Using the unnamed code with r2SCAN, we computed the mean nearest-neighbour distance, Drude plasma energy and c-axis product of resistivity and mean free path of 9 crystals of two elements. The table gives the values. The mean atomic mass was not a result of the calculations. It follows from the formula.

| crystal | structure | mean nearest-neighbour distance (Å) | Drude plasma energy (eV) | mean atomic mass (u) | c-axis product of resistivity and mean free path (×10⁻¹⁶ Ω m²) |
|---|---|---|---|---|---|
| IrRu5 | P-6m2 | 2.64 | 8.263 | 116.3 | 5.004 |
| WB2 | R-3m | 1.93 | 6.813 | 68.5 | 6.524 |
| MoB2 | R-3m | 1.93 | 6.283 | 39.2 | 6.746 |
| LiCu2 | P6/mmm | 2.42 | 7.905 | 44.7 | 6.992 |
| Pt3Si2 | P-3m1 | 2.46 | 7.343 | 128.3 | 11.965 |
| Pd2Mo | I4/mmm | 2.71 | 2.949 | 102.9 | 14.348 |
| Nb3Cu2 | I4/mmm | 2.68 | 4.974 | 81.2 | 15.070 |
| V2B | CdI2 type | 2.10 | 4.481 | 37.6 | 16.038 |
| BaAu2 | P6/mmm | 3.03 | 4.184 | 177.1 | 38.217 |

Crystals with a higher Drude plasma energy mostly had a smaller c-axis product of resistivity and mean free path, though not in every case. An exception to this was found in LiCu2 compared with WB2: 7.905 eV against 6.813 eV for the Drude plasma energy, which is higher for LiCu2, but 6.992 ×10⁻¹⁶ Ω m² against 6.524 ×10⁻¹⁶ Ω m² for the c-axis product of resistivity and mean free path, which is larger for LiCu2. BaAu2 came out with the largest c-axis product of resistivity and mean free path, 38.217 ×10⁻¹⁶ Ω m², while IrRu5 had the smallest c-axis product of resistivity and mean free path, 5.004 ×10⁻¹⁶ Ω m².